### Minimum direct gap and density for a set of crystals of space group R3c

Here we collect calculated minimum direct gap and density for 9 crystals of space group R3c. The calculations used PBEsol and were run in VASP.

```
crystal  minimum direct gap (eV)  density (g/cm³)
NaSbS3                      0.38            3.555
Cu3SbS3                     1.17            5.398
Au3SbS3                     1.00            9.035
ZrMnO3                      1.78            5.384
GaInS3                      0.52            4.696
CsSnF3                      3.44            4.690
LaBiO3                      3.28            7.902
Ag3SbS3                     0.97            6.038
ScCrO3                      1.50            4.664
```

The density is highest for Au3SbS3 (9.035 g/cm³) and lowest for NaSbS3 (3.555 g/cm³). For this set of crystals, the minimum direct gap does not follow the density in any obvious way. The series Cu3SbS3 5.398 g/cm³, Ag3SbS3 6.038 g/cm³, Au3SbS3 9.035 g/cm³ replaces one element by the next one down its group each time. The density goes up at each step.